Mean nearest-neighbour distance and surface energy for a set of films with (001) faces that contain copper

Calculations with MEAM in LAMMPS gave the mean nearest-neighbour distance and surface energy of 12 films with (001) faces that contain copper, which are listed in the table.

```json
[
  {"crystal": "CoCu2(001)", "crystal structure": "I4/mmm", "film": "11.0 Å", "mean nearest-neighbour distance (Å)": 2.500, "surface energy (J/m²)": 1.394},
  {"crystal": "Ni2Cu3(001)", "crystal structure": "C2/m", "film": "12.1 Å", "mean nearest-neighbour distance (Å)": 2.471, "surface energy (J/m²)": 1.825},
  {"crystal": "Cu(001)", "crystal structure": "fcc", "film": "10.7 Å", "mean nearest-neighbour distance (Å)": 2.526, "surface energy (J/m²)": 1.365},
  {"crystal": "CoCu3(001)", "crystal structure": "Cmcm", "film": "5.3 Å", "mean nearest-neighbour distance (Å)": 2.498, "surface energy (J/m²)": 1.502},
  {"crystal": "Co3Cu2(001)", "crystal structure": "Immm", "film": "12.6 Å", "mean nearest-neighbour distance (Å)": 2.464, "surface energy (J/m²)": 1.539},
  {"crystal": "Cu5Pt(001)", "crystal structure": "P2/m", "film": "18.7 Å", "mean nearest-neighbour distance (Å)": 2.552, "surface energy (J/m²)": 1.087},
  {"crystal": "NiCu2(001)", "crystal structure": "I4/mmm", "film": "15.8 Å", "mean nearest-neighbour distance (Å)": 2.512, "surface energy (J/m²)": 1.394},
  {"crystal": "NiCu(001)", "crystal structure": "C2/m", "film": "3.8 Å", "mean nearest-neighbour distance (Å)": 2.454, "surface energy (J/m²)": 1.413},
  {"crystal": "CoCu5(001)", "crystal structure": "P2/m", "film": "18.5 Å", "mean nearest-neighbour distance (Å)": 2.527, "surface energy (J/m²)": 1.195},
  {"crystal": "Cu2Pt(001)", "crystal structure": "I4/mmm", "film": "19.6 Å", "mean nearest-neighbour distance (Å)": 2.577, "surface energy (J/m²)": 1.182},
  {"crystal": "Co2Cu(001)", "crystal structure": "C2/m", "film": "11.3 Å", "mean nearest-neighbour distance (Å)": 2.468, "surface energy (J/m²)": 1.647},
  {"crystal": "NiCu4(001)", "crystal structure": "C2/m", "film": "16.3 Å", "mean nearest-neighbour distance (Å)": 2.508, "surface energy (J/m²)": 1.414}
]
```

At the two ends of the range of surface energy stood Ni2Cu3(001) with 1.825 J/m² and Cu5Pt(001) with 1.087 J/m². Where the mean nearest-neighbour distance was larger, the surface energy was mostly lower. An example that did not follow was Ni2Cu3(001) against NiCu(001). The mean nearest-neighbour distance was 2.471 Å for Ni2Cu3(001) and 2.454 Å for NiCu(001), yet the surface energy of Ni2Cu3(001) (1.825 J/m²) was higher than that of NiCu(001) (1.413 J/m²).